**Calculated transverse speed of sound, density and longitudinal speed of sound of crystals of space group Im-3m**

Listed here are 9 crystals of space group Im-3m with their transverse speed of sound, density and longitudinal speed of sound, each obtained from a MACE-MPA-0 calculation in MACE.

```
crystal	transverse speed of sound (km/s)	density (g/cm³)	longitudinal speed of sound (km/s)
Re3MoO12	4.141	6.4	7.47
Li4MgHg3	1.471	7.4	2.58
Ba4TiSn3O12	3.601	6.7	6.17
Ta3NbRh12	3.365	13.0	6.05
Ca12SiSn3O4	3.585	3.4	5.91
Ca3Au8	0.955	11.0	2.24
Ta4Co7Ge6	2.978	11.4	5.42
TaW7	2.764	18.7	5.41
Ti4Co7Si6	4.308	6.2	7.33
```

For longitudinal speed of sound, the range runs from 2.24 km/s for Ca3Au8 up to 7.47 km/s for Re3MoO12. With some exceptions, the crystals whose longitudinal speed of sound is higher also show a higher transverse speed of sound. For Re3MoO12 and Ti4Co7Si6, things go the other way: Re3MoO12 leads in longitudinal speed of sound with 7.47 km/s against 7.33 km/s, but its transverse speed of sound is lower, at 4.141 km/s compared with 4.308 km/s.